The table lists the maximum shift of a host atom and defect formation energy of 7 point defects in crystals that contain iron, calculated with PET-OMat-S in UPET.

```
crystal	crystal structure	defect	max. shift of a host atom (Å)	defect formation energy (eV)
Al2Fe3Mo3C2	P-4m2	Al-on-Mo antisite (site 1 of 2), cell of 30 atoms	0.056	0.17
SrFe2As2	I4/mmm	As-on-Fe antisite, cell of 25 atoms	0.286	1.95
FeNi3	Cu3Au type	Fe-on-Ni antisite, cell of 32 atoms	0.008	0.51
MnFe2Ge	R-3m	Ge-on-Mn antisite, cell of 32 atoms	0.052	0.63
VFeCoSi	F-43m	Co-on-V antisite, cell of 32 atoms	0.020	0.94
V2FePd	P4/mmm	Fe vacancy, cell of 31 atoms	0.181	2.10
Fe2B	I4/mcm	Fe vacancy, cell of 23 atoms	0.137	1.57
```

The As-on-Fe antisite in SrFe2As2 has the largest maximum shift of a host atom in the table, 0.286 Å, and the Fe-on-Ni antisite in FeNi3 the smallest, 0.008 Å. A larger maximum shift of a host atom tends to go with a higher defect formation energy. Compare the Al-on-Mo antisite in Al2Fe3Mo3C2 with the Co-on-V antisite in VFeCoSi: the Al-on-Mo antisite in Al2Fe3Mo3C2 has the larger maximum shift of a host atom (0.056 Å versus 0.020 Å) but the lower defect formation energy (0.17 eV versus 0.94 eV). Each defect is neutral, and its energy counts the exchanged atoms against the pure elements.